**Table of effective electron masses, crystals of space group P-6m2**

This table holds calculated effective electron masses for 8 crystals of space group P-6m2. The method was LDA, and the program was GPAW. Structures come from an earlier relaxation with rev-vdW-DF2. Mean atomic mass is a property of the formula, not an output of the calculations.

| crystal | mean atomic mass (u) | electron mass (mₑ) |
|---|---|---|
| BN | 12.41 | 0.8 |
| B2PN | 16.65 | 0.3 |
| BP | 20.89 | 0.3 |
| ZnSnS2 | 62.05 | 0.6 |
| MoTeSe | 100.84 | 0.7 |
| W3MoSe8 | 106.60 | 0.5 |
| WMoTe2Se2 | 115.49 | 0.7 |
| WMoTe4 | 131.70 | 0.5 |

Plotted against the mean atomic mass, the effective electron mass shows no clear pattern.